Listed here are 16 crystals of three elements with their volume per atom, density of states near the Fermi level and Fermi velocity, calculated with AM05 in SIESTA 5.4.2. Mean atomic masses are taken from the formulas, not from the calculations.

| crystal | structure | volume per atom (Å³) | mean atomic mass (u) | DOS within 0.2 eV of the Fermi level (states/eV per atom) | mean Fermi velocity (×10⁵ m/s) |
|---|---|---|---|---|---|
| Co2CuSn | Heusler | 12.655 | 75 | 0.891 | 2.404 |
| La2AuPt | Amm2 | 25.459 | 167 | 0.808 | 4.609 |
| Ti2CuMo | Heusler | 14.508 | 64 | 0.776 | 3.730 |
| CrMoN2 | P4/mmm | 9.298 | 44 | 0.734 | 3.812 |
| ZrMoN2 | P4/mmm | 10.853 | 54 | 0.615 | 5.113 |
| Ni2CuSn | Heusler | 12.878 | 75 | 0.549 | 6.090 |
| WMoN | R3m | 11.848 | 98 | 0.539 | 4.105 |
| TaNbN | P3m1 | 13.287 | 96 | 0.385 | 6.400 |
| Ga2SbN | P3m1 | 19.203 | 69 | 0.343 | 5.503 |
| AlBSb2 | Cm | 19.436 | 70 | 0.317 | 8.153 |
| Ti2CN | P4/mmm | 9.602 | 30 | 0.303 | 6.190 |
| Cu2AgGe | Heusler | 13.956 | 77 | 0.226 | 10.430 |
| LiGa2Pt | Heusler | 14.230 | 85 | 0.219 | 10.967 |
| LiWO2 | R-3m | 8.988 | 56 | 0.216 | 7.396 |
| CoPtO2 | R-3m | 10.098 | 72 | 0.207 | 5.431 |
| ZnPbTe2 | R-3m | 28.292 | 132 | 0.151 | 5.785 |

Where the Fermi velocity is higher, the density of states near the Fermi level is usually lower. An exception is TaNbN. Its Fermi velocity is higher than that of CoPtO2 (6.400 ×10⁵ m/s against 5.431 ×10⁵ m/s), but its density of states near the Fermi level is higher: 0.385 states/eV per atom against 0.207 states/eV per atom.

The Fermi velocity ranges from 2.404 ×10⁵ m/s for Co2CuSn to 10.967 ×10⁵ m/s for LiGa2Pt. The mean Fermi velocity is 4.190 ×10⁵ m/s over the 4 crystals that contain molybdenum and 6.613 ×10⁵ m/s over the remaining ones.